Values of mean nearest-neighbour distance, density, formation energy and minimum direct gap for 7 crystals of three elements are given below. They were computed with the unnamed plane-wave code using rVV10.

```
crystal   structure  mean nearest-neighbour distance (Å)  density (g/cm³)  formation energy (eV/atom)  minimum direct gap (eV)
W2MoO6         P3m1                                2.063             8.87                      -2.017                      1.1
ZnSn3O4        P4mm                                2.178             5.57                      -1.348                      1.6
GePb3O4          Cm                                2.148             8.53                      -1.214                      1.6
CdGe2Br6      P-3m1                                2.851             4.56                      -0.964                      2.1
BaSnO2       Cmc2_1                                2.256             6.07                      -2.110                      1.4
Ge2SeS         Amm2                                2.478             4.64                      -0.300                      0.9
Sc2TeSe2        R3m                                2.765             4.73                      -1.467                      1.1
```

Mean nearest-neighbour distance and density tend to move in opposite directions across the table. The tendency does not hold for BaSnO2 compared with ZnSn3O4. Although BaSnO2 has the larger mean nearest-neighbour distance (2.256 Å, against 2.178 Å for ZnSn3O4), its density of 6.07 g/cm³ is higher than the 5.57 g/cm³ of ZnSn3O4. Mean nearest-neighbour distance is almost equal for ZnSn3O4 (2.178 Å) and GePb3O4 (2.148 Å), whereas density is 5.57 g/cm³ and 8.53 g/cm³ respectively. Mean nearest-neighbour distance: maximum 2.851 Å for CdGe2Br6, minimum 2.063 Å for W2MoO6.